Crystals that contain oxygen, computed isotopically pure lattice thermal conductivity at 300 K and maximum zone-centre phonon frequency without LO shift

This table covers 14 crystals that contain oxygen. The columns give isotopically pure lattice thermal conductivity at 300 K and maximum zone-centre phonon frequency without LO shift, calculated with r2SCAN in the unnamed code.

```
crystal,structure,"lattice thermal conductivity at 300 K, single isotopes (W/(m K))","max. phonon at Γ, no LO shift (cm⁻¹)"
MgZnCd2O4,Amm2,16.5,517.59
La2O3,R-3,4.8,542.13
GaInO3,R32,9.0,646.71
ScGaIn2O6,P-6m2,13.2,668.62
AlInO3,R32,8.8,693.01
Ba3HfSn2O9,P-3m1,7.7,782.83
Zr3HfO8,C222,11.6,795.96
SiSn3O8,Cmmm,27.3,812.47
ScVO4,I4_1/a,5.5,838.87
LiAlO2,P4_12_12,19.2,846.56
YVO4,I4_1/a,7.4,847.47
BiVO4,I4_1/amd,1.9,876.82
NbGaO4,C2/m,9.1,919.23
Y2Si2O7,C2/m,9.1,1082.21
```

SiSn3O8 has the highest isotopically pure lattice thermal conductivity at 300 K in the table, 27.3 W/(m K). The lowest isotopically pure lattice thermal conductivity at 300 K belongs to BiVO4, with 1.9 W/(m K). No clear link between the isotopically pure lattice thermal conductivity at 300 K and the maximum zone-centre phonon frequency without LO shift appears here. Of the crystals in the table, 3 contain vanadium. Mean isotopically pure lattice thermal conductivity at 300 K of this group: 4.9 W/(m K). Mean isotopically pure lattice thermal conductivity at 300 K of the others: 12.4 W/(m K). The isotopically pure lattice thermal conductivity at 300 K is almost equal for GaInO3 (9.0 W/(m K)) and Y2Si2O7 (9.1 W/(m K)). The maximum zone-centre phonon frequency without LO shift is not: 646.71 cm⁻¹ for GaInO3, 1082.21 cm⁻¹ for Y2Si2O7. Limitation: the calculations do not establish that each crystal can be made. Some are purely hypothetical.